**Calculated ionisation energy and band gap of films with (100) faces**

For 10 films with (100) faces we calculated the ionisation energy and band gap with WC in GPAW. The values are set out in the following table. The crystal structures were relaxed beforehand with r2SCAN.

| crystal | crystal structure | film | ionisation energy (eV) | band gap (eV) |
|---|---|---|---|---|
| Ga5Sb3As2(100) | Imm2 | 6.3 Å | 4.7 | 0.2 |
| PbSbS2Br(100) | C2/m | 6.8 Å | 4.8 | 0.2 |
| Al4InSb4P(100) | I-4 | 9.6 Å | 4.8 | 0.5 |
| GaTlSe2(100) | I4/mcm | 11.9 Å | 5.6 | 0.7 |
| Ag2S3(100) | Fdd2 | 15.0 Å | 5.3 | 0.9 |
| RbO(100) | Immm | 10.4 Å | 2.1 | 1.0 |
| AlInAsP(100) | Pmn2_1 | 8.2 Å | 5.4 | 1.4 |
| Zn4TeSe2S(100) | I-42m | 5.7 Å | 5.8 | 2.0 |
| MgZn2Te3(100) | Imm2 | 8.7 Å | 5.4 | 2.1 |
| TiO2(100) | rutile | 4.6 Å | 8.0 | 3.2 |

A larger band gap tends to go with a higher ionisation energy, although not in every case. Compare RbO(100) with PbSbS2Br(100): band gap 1.0 eV against 0.2 eV, ionisation energy 2.1 eV against 4.8 eV. Here the larger band gap comes with a lower ionisation energy, contrary to the tendency. TiO2(100) shows the highest ionisation energy in the table, at 8.0 eV, whilst RbO(100) shows the lowest, at 2.1 eV.